Calculated values of density and volume per atom are reported here for 10 elemental crystals. All calculations used BLYP+D3 as implemented in VASP 6.6.1.

```
crystal,structure,density (g/cm³),volume per atom (Å³)
Mg,hcp,1.85,21.83
Ge,I4/mmm,5.18,23.26
Ge,diamond,4.81,25.07
Si,P6/mmm,2.97,15.68
Fe,bcc,8.34,11.12
Pt,fcc,21.02,15.41
Si,diamond,2.22,20.98
Ca,bcc,1.59,41.93
Os,hcp,21.98,14.37
Au,fcc,18.03,18.14
```

Of all entries, Os shows the highest density (21.98 g/cm³) and Ca the lowest (1.59 g/cm³). Density and volume per atom tend to move in opposite directions here. Crystals with a higher density mostly show a smaller volume per atom. The tendency does not hold for Ge (I4/mmm) compared with Si (P6/mmm). With density values of 5.18 g/cm³ and 2.97 g/cm³, their volumes per atom are 23.26 Å³ and 15.68 Å³, so the volume per atom of Ge (I4/mmm) is larger. Although its atoms take up more room, Ge (I4/mmm) is denser than Si (P6/mmm). This is because the atoms of Ge (I4/mmm) are heavier on average, 72.6 u against 28.1 u, and the difference in mass outweighs the difference in volume per atom. Ge (diamond) and Mg also depart from the tendency. Ge (diamond) has the higher density, 4.81 g/cm³ compared with 1.85 g/cm³, but its volume per atom of 25.07 Å³ is larger than the 21.83 Å³ of Mg. Comparing Ge (diamond) and Mg: Ge (diamond) has the larger volume per atom but also the heavier atoms on average (72.6 u against 24.3 u). Since density is mean atomic mass divided by volume per atom, the mass difference decides, and Ge (diamond) is denser.